The lattice parameter a and density given here for 8 crystals of space group P-43m that contain sulfur are computed values. They come from PET-MAD-S 1.6 calculations carried out with UPET. The column for mean atomic mass needs no calculation. The formula of each crystal determines it.

| crystal | mean atomic mass (u) | a (Å) | density (g/cm³) |
|---|---|---|---|
| Hg4Se3S | 134 | 6.13 | 7.707 |
| Hg4SeS3 | 122 | 6.00 | 7.505 |
| Cd4Se3S | 90 | 6.07 | 5.342 |
| Cd4SeS3 | 78 | 5.94 | 4.951 |
| ZnCd3S4 | 66 | 5.75 | 4.636 |
| Zn4SeS3 | 55 | 5.46 | 4.452 |
| VCu3S4 | 46 | 5.40 | 3.899 |
| Y3BePS4 | 48 | 5.89 | 3.534 |

In this table, lattice parameter a and mean atomic mass mostly rise together. A few crystals may depart from this. An example against the trend is Cd4Se3S. Its lattice parameter a of 6.07 Å exceeds the 6.00 Å of Hg4SeS3. Its mean atomic mass of 90 u is nonetheless lower than that of Hg4SeS3, which is 122 u. In the series Zn4SeS3 5.46 Å, Cd4SeS3 5.94 Å, Hg4SeS3 6.00 Å, one element moves down its group. The lattice parameter a rises at each step.